Using FLEUR MaX-R8.1 with WC, the Fermi velocities were calculated for 9 crystals of three elements, and the results are collected below. The structures used here are those obtained from an earlier relaxation with PBEsol. The mean atomic mass is not a calculated result but follows directly from the chemical formula.

| crystal | structure | mean Fermi velocity (×10⁵ m/s) | mean atomic mass (u) |
|---|---|---|---|
| FeCuPt2 | P4/mmm | 3.671 | 127.39 |
| WMoN | R3m | 4.046 | 97.93 |
| HfSiGe2 | R3m | 2.129 | 87.96 |
| MnPd2Ge | Heusler | 5.568 | 85.10 |
| LiPd2Sn | Heusler | 8.656 | 84.62 |
| LaMnZn2 | P4/mmm | 3.724 | 81.15 |
| Fe2SbBr | R-3m | 2.065 | 78.34 |
| Sc2CuSn | F-43m | 1.499 | 68.04 |
| ZnGaNi2 | P4/mmm | 5.288 | 63.12 |

The highest Fermi velocity in the table belongs to LiPd2Sn (8.656 ×10⁵ m/s). The lowest belongs to Sc2CuSn (1.499 ×10⁵ m/s). The Fermi velocity and the mean atomic mass of these crystals do not appear to be related in any systematic way. A close agreement in Fermi velocity between FeCuPt2 (3.671 ×10⁵ m/s) and LaMnZn2 (3.724 ×10⁵ m/s) is not reflected in their mean atomic mass, which is 127.39 u for FeCuPt2 and 81.15 u for LaMnZn2.